# The density of states near the Fermi level, mean nearest-neighbour distance and formation energy of crystals of space group I4mm

For 12 crystals of space group I4mm, the table gives the density of states near the Fermi level, mean nearest-neighbour distance and formation energy as PBE calculations in SIESTA yield them. Unlike the other columns, the mean atomic mass needs no calculation, since the formula fixes it.

| crystal | mean atomic mass (u) | DOS within 0.2 eV of the Fermi level (states/eV per atom) | mean nearest-neighbour distance (Å) | formation energy (eV/atom) |
|---|---|---|---|---|
| InCu2AgAu2 | 124 | 0.34 | 2.71 | 0.03 |
| NiPt3Si4 | 95 | 0.18 | 2.43 | -0.54 |
| BaNi2GePb | 107 | 0.72 | 2.65 | -0.27 |
| Cu2AuPdSn2 | 111 | 0.31 | 2.69 | -0.15 |
| BaLaMn2Sb4 | 109 | 0.52 | 3.03 | -0.62 |
| NbWMoSi6 | 60 | 0.22 | 2.64 | -0.44 |
| Ni6SiS2 | 49 | 0.63 | 2.29 | -0.36 |
| NbVWSi6 | 55 | 0.29 | 2.59 | -0.41 |
| BaNi2SiGe | 71 | 0.61 | 2.55 | -0.49 |
| ZrTiVN3 | 39 | 0.57 | 2.08 | -1.64 |
| LiLaSi3 | 46 | 0.36 | 2.64 | -0.34 |
| FeCoNi | 58 | 1.08 | 2.48 | -0.01 |

BaLaMn2Sb4 has the largest mean nearest-neighbour distance in the table, 3.03 Å, and ZrTiVN3 the smallest, 2.08 Å. On the whole, the mean atomic mass grows with the mean nearest-neighbour distance: where the mean nearest-neighbour distance is larger, the mean atomic mass is mostly higher too. Compare LiLaSi3 with NiPt3Si4: the mean nearest-neighbour distance of LiLaSi3, 2.64 Å, exceeds that of NiPt3Si4, 2.43 Å, yet the mean atomic mass of LiLaSi3, 46 u, is lower than the 95 u of NiPt3Si4. With almost equal mean nearest-neighbour distance (2.65 Å for BaNi2GePb, 2.64 Å for LiLaSi3), the two crystals still reach quite different values of mean atomic mass, 107 u and 46 u.